We calculated the density and volume per atom of 11 crystals of space group Cm that contain antimony. The method was PET-OMat-S+D3(BJ), and the program was UPET. The mean atomic mass comes from the formula alone, not from the calculations.

| crystal | density (g/cm³) | volume per atom (Å³) | mean atomic mass (u) |
|---|---|---|---|
| Bi5SbTe8Se | 7.6 | 32.83 | 151.10 |
| InBi2SbTe4Se2 | 7.2 | 30.43 | 132.29 |
| Sb4Te5Se | 6.5 | 30.86 | 120.40 |
| BiSbSe3 | 6.9 | 27.38 | 113.53 |
| In3Sb3Te5Se4 | 6.5 | 28.51 | 110.91 |
| AlIn3Sb4 | 5.3 | 33.42 | 107.31 |
| Ga4BiSb3 | 6.0 | 29.64 | 106.64 |
| BiSb3Te3S3 | 6.2 | 28.03 | 105.32 |
| In3SbAs2 | 5.6 | 30.67 | 102.68 |
| ScSbTe2Se | 6.3 | 26.58 | 100.18 |
| BiSbS3 | 5.7 | 24.75 | 85.38 |

Crystals with a higher density mostly have a higher mean atomic mass as well. There are exceptions. Among the departures from this tendency is ScSbTe2Se. Its density of 6.3 g/cm³ exceeds the 5.3 g/cm³ of AlIn3Sb4, whereas its mean atomic mass (100.18 u) is lower than the 107.31 u found for AlIn3Sb4.

The atoms of AlIn3Sb4 are heavier, yet AlIn3Sb4 is less dense than ScSbTe2Se. The reason is that they take up more room. The volume per atom is 33.42 Å³ for AlIn3Sb4 and 26.58 Å³ for ScSbTe2Se. Density is mean atomic mass divided by volume per atom, so the larger volume outweighs the higher mass. Split the table in two. The 6 crystals that contain selenium have a mean density of 6.8 g/cm³. The remaining ones average 5.8 g/cm³. The density is highest for Bi5SbTe8Se (7.6 g/cm³) and lowest for AlIn3Sb4 (5.3 g/cm³).